So what we're looking at is density of states near the Fermi level and maximum atomic spin moment for 14 point defects in crystals that contain sulfur, all calculated with LDA in CP2K. Just so it's clear, the relaxation of the structures was done earlier, with PBE+D3(BJ).

```
crystal	crystal structure	defect	DOS within 0.4 eV of the Fermi level (states/eV per atom)	max. spin moment of an atom (μB)
VMoSe2S2	P3m1	16.7% Bi	0.33	0.658
VMoSeS3	P3m1	V vacancy, cell of 23 atoms	0.35	0.000
VMo3Te2S6	P3m1	Br-doped, cell of 36 atoms	0.39	0.753
Sc2CuSeS3	P-6m2	Br-doped, cell of 28 atoms	0.41	0.000
TiVS4	P-3m1	Al-doped, −2.4% biaxial strain in the (0001) plane, cell of 24 atoms	0.41	0.000
Ti2VSe2S4	P3m1	Sb-doped, cell of 36 atoms	0.48	1.186
ScVSe2S2	P3m1	S vacancy (next to 3 Sc), cell of 23 atoms	0.49	0.957
VMoTe2S2	P3m1	Te-on-Mo antisite, cell of 24 atoms	0.51	0.738
VS2	P6_3/mmc	F interstitial, cell of 25 atoms	0.54	0.622
VSeS	P-6m2	Se vacancy (site 2 of 2), cell of 35 atoms	0.62	0.792
V2TeS3	P3m1	S-on-Te antisite, cell of 24 atoms	0.63	0.979
VBiS4	P-6m2	Sn-doped, cell of 24 atoms	0.67	0.000
VMoS4	P-6m2	Mo vacancy, cell of 23 atoms	0.71	0.510
V2TeSeS2	P3m1	25% In	0.73	0.743
```

Compare Br-doped VMo3Te2S6 and V2TeSeS2 with 25% In. Their maximum atomic spin moment is nearly the same, 0.753 μB and 0.743 μB, but their density of states near the Fermi level differs clearly, 0.39 states/eV per atom against 0.73 states/eV per atom. So here the density of states near the Fermi level doesn't follow the maximum atomic spin moment in any obvious way.